The volume per atom, formation energy and density of crystals of space group R-3m

For 16 crystals of space group R-3m we have calculated the volume per atom, formation energy and density with r2SCAN, using the unnamed code, and the results are collected in the following table.

```
crystal    volume per atom (Å³)  formation energy (eV/atom)  density (g/cm³)
VSiO2                      9.61                      -1.818             4.79
ZrTa3C4                   11.53                      -0.846            12.28
HfNbC2                    11.81                      -0.937            10.38
Li5NCl2                   13.53                      -1.274             1.84
Li3Zn2                    14.94                      -0.164             3.37
Y2CO                      15.33                      -1.995             5.57
ZnNiSe2                   16.93                      -0.307             6.91
BaCu4As2                  17.87                      -0.403             7.19
Sc3S2                     19.59                      -1.724             3.37
InAgSeS                   21.25                      -0.501             6.52
MgAl2As2                  21.41                      -0.481             3.54
Mg6As3P                   22.91                      -0.621             2.91
Y4CdAgHg2                 25.11                      -0.497             8.08
Sn2TeS3                   26.33                      -0.395             4.85
ThPb                      30.35                      -0.284            12.01
KTe2Se6                   34.79                      -0.045             4.07
```

Within this set of crystals, the density and the formation energy vary without any clear connection between them. Of the crystals in the table, ZrTa3C4 has the highest density, 12.28 g/cm³, and Li5NCl2 the lowest, 1.84 g/cm³.